We calculate the effective electron mass, effective hole mass and band gap of 9 crystals that contain oxygen with r2SCAN, using the unnamed code, and collect the results in the table below. The calculations start from structures relaxed with r2SCAN+rVV10. The mean atomic mass is fixed by the formula and needs no calculation.

```
crystal            electron mass (mₑ)  mean atomic mass (u)  hole mass (mₑ)  band gap (eV)
PtO2 (CdI2 type)                  0.9                  75.7             2.3           1.68
CaZnSn2O4 (P4mm)                  0.7                  50.9             0.9           1.69
PbO (P6_3mc)                      0.5                 111.6             1.3           1.88
MgGe3Sn2O6 (Pmm2)                 0.5                  48.0             0.8           1.01
MgGe5O6 (Pmm2)                    0.5                  40.3             0.9           0.84
MgGe4SnO6 (Pmm2)                  0.4                  44.1             0.8           0.64
MgGeSn4O6 (Pmm2)                  0.4                  55.6             0.9           0.34
MgZnSn2O4 (P4mm)                  0.4                  48.9             0.7           1.60
Ge3Sn5O8 (Imm2)                   0.3                  58.7             1.7           0.40
```

The data show a broad trend in which the effective electron mass is larger where the band gap is larger. The tendency does not hold for PbO and PtO2. With a band gap of 1.88 eV, PbO exceeds PtO2 (1.68 eV) in this respect, but its effective electron mass of 0.5 mₑ is smaller than that of PtO2, which is 0.9 mₑ. Another exception involves MgZnSn2O4 and MgGe5O6. The band gap of MgZnSn2O4 is larger, at 1.60 eV compared with 0.84 eV, but its effective electron mass of 0.4 mₑ is smaller than the 0.5 mₑ of MgGe5O6.